Crystals of the NiAs type: lattice parameter c and static permittivity

Below are lattice parameter c and static permittivity of 7 crystals of the NiAs type. The values come from PBE calculations run in VASP.

<table>
<tr><th>crystal</th><th>c (Å)</th><th>static relative permittivity</th></tr>
<tr><td>KI</td><td>8.686</td><td>5.9</td></tr>
<tr><td>NaCl</td><td>7.075</td><td>7.0</td></tr>
<tr><td>LiI</td><td>6.981</td><td>15.0</td></tr>
<tr><td>MgTe</td><td>6.875</td><td>20.8</td></tr>
<tr><td>LiBr</td><td>6.454</td><td>14.2</td></tr>
<tr><td>GaN</td><td>5.101</td><td>69.7</td></tr>
<tr><td>AlN</td><td>4.881</td><td>19.4</td></tr>
</table>

Crystals with a higher static permittivity mostly have a smaller lattice parameter c. An exception: LiI has a higher static permittivity than LiBr (15.0, 14.2), while its lattice parameter c of 6.981 Å is larger than the 6.454 Å of LiBr.